**Calculated volume per atom and Debye temperature of crystals of two elements**

Using the unnamed code at the r2SCAN+D3(BJ) level, I obtained the volume per atom and Debye temperature for 15 crystals of two elements, as tabulated below.

```
crystal  structure  volume per atom (Å³)  elastic Debye temperature (K)
TeSe5           C2                  28.3                         156.41
Te5Se           C2                  33.1                         157.76
CdS       wurtzite                  25.0                         211.54
ZrTe2         Pa-3                  30.1                         213.28
PdTe2    CdI2 type                  24.3                         213.91
ZrSe2     I4_1/amd                  26.2                         280.75
ZrSe2       P2_1/c                  23.2                         282.06
ZrSe2       Pca2_1                  23.0                         291.44
Cu3Sn     P6_3/mmc                  13.7                         327.63
PtS2          Pa-3                  16.6                         328.88
Y2O3         P-3m1                  13.4                         440.52
TaP         I4_1md                  15.5                         460.38
Y2O3          Ia-3                  14.8                         490.67
TiO2      I4_1/amd                  11.3                         596.16
Al2O3          R-3                   8.8                         978.26
```

- Across the table, the volume per atom and the Debye temperature broadly move in opposite directions.
- An exception is found for TaP and Cu3Sn: the volume per atom of TaP is larger (15.5 Å³ against 13.7 Å³), yet its Debye temperature is higher (460.38 K against 327.63 K).
- In terms of Debye temperature, Al2O3 (978.26 K) and TeSe5 (156.41 K) mark the two ends of the set.